For 12 crystals that contain scandium, the bulk modulus, refractive index and Poisson's ratio were calculated with PBEsol, using the unnamed code, and are collected in the table.

```
crystal     structure  bulk modulus (GPa)  long-wavelength refractive index  Poisson's ratio
Sc2BiF9          Cmmm               84.03                             1.551            0.331
ScBr2Cl            Pm                9.41                             1.914            0.215
ScAlO3             Cm              162.77                             2.015            0.346
ScI3O9           P6_3               31.26                             2.081            0.261
MgSc2HfO6          R3              170.90                             2.105            0.297
ScInO3             Cm              143.62                             2.182            0.364
ScGa2N3          Imm2              169.62                             2.533            0.335
Sc5GaN6         P-6m2              171.36                             2.775            0.321
Sc2AlIn2N5         Cm              200.20                             2.930            0.251
ScAgS2           P3m1               79.99                             2.987            0.376
Sc2GaIn2N5         Cm              196.20                             3.061            0.270
Sc4InN5          C2/m              205.23                             3.165            0.220
```

The refractive index ranges from 1.551 for Sc2BiF9 to 3.165 for Sc4InN5. Where the bulk modulus is higher, the refractive index is usually higher too. One exception is given by MgSc2HfO6 and ScAgS2, with values of bulk modulus of 170.90 GPa and 79.99 GPa and values of refractive index of 2.105 and 2.987. Here the crystal with the higher bulk modulus, MgSc2HfO6, has the lower refractive index. The crystals MgSc2HfO6 and Sc5GaN6 have nearly the same bulk modulus (170.90 GPa and 171.36 GPa) but clearly different values of refractive index (2.105 and 2.775). Averaged over the 5 crystals that contain nitrogen, the refractive index is 2.893. The remaining crystals average 2.119.